Crystals that contain aluminium: calculated band gap, effective electron mass, mean nearest-neighbour distance and effective hole mass

The band gap, effective electron mass, mean nearest-neighbour distance and effective hole mass in this table belong to 7 crystals that contain aluminium and result from calculations with rSCAN in VASP.

```
crystal	band gap (eV)	electron mass (mₑ)	mean nearest-neighbour distance (Å)	hole mass (mₑ)
AlAs (wurtzite)	2.1	0.31	2.455	0.3
AlGa2N3 (I-4m2)	2.9	0.23	1.918	0.5
Al4Bi2SbAs (P-42m)	0.7	0.05	2.599	0.1
TaMnAlCo (F-43m)	0.4	1.03	2.552	0.6
AlGa2N3 (Imm2)	3.0	0.23	1.905	0.5
VAlO4 (Cmmm)	0.4	0.94	1.861	1.7
AlGaO3 (R3m)	3.4	0.36	1.897	0.9
```

In general, a larger effective hole mass goes with a larger effective electron mass in this table. Compare AlGa2N3 (I-4m2) and AlAs: the effective hole mass is 0.5 mₑ for AlGa2N3 (I-4m2) and 0.3 mₑ for AlAs, while the effective electron mass is 0.23 mₑ and 0.31 mₑ. So AlGa2N3 (I-4m2) has the larger effective hole mass but a smaller effective electron mass.